### Computed gap between filled and empty levels and maximum atomic spin moment for aluminium-doped crystals

Calculated values of the gap between filled and empty levels and maximum atomic spin moment are reported for 8 aluminium-doped crystals. The unnamed code was used throughout, with HSE06 as the method. All calculations were performed on geometries previously relaxed with PBEsol.

```
crystal,crystal structure,defect,gap between filled and empty levels (eV),max. spin moment of an atom (μB)
Si2Ge3SnN8,Pm,"Al-doped, cell of 28 atoms",0.000,0.292
SiGeSn2O8,P2,"Al-doped, cell of 48 atoms",0.280,0.218
SiO2,C222_1,"Al-doped, cell of 36 atoms",0.308,0.235
HfSiO4,P2_1,"Al-doped, cell of 24 atoms",0.412,0.246
Ca4GeN4,P2_1/c,"Al-doped, cell of 36 atoms",0.438,0.310
CoF2,P4_2/mnm,"Al-doped, −1.6% biaxial strain in the (001) plane, cell of 24 atoms",0.484,2.647
FeAg2SnS4,Fmm2,"Al-doped, cell of 32 atoms",0.951,3.813
AgBC4N4,P-43m,"Al-doped, cell of 40 atoms",2.617,0.650
```

A larger gap between filled and empty levels is generally accompanied by a larger maximum atomic spin moment, although the trend is not strict. This tendency does not hold for Al-doped SiO2 and Al-doped Si2Ge3SnN8. Although Al-doped SiO2 has the larger gap between filled and empty levels of the two (0.308 eV against 0.000 eV), its maximum atomic spin moment, 0.235 μB, is smaller than that of Al-doped Si2Ge3SnN8, 0.292 μB.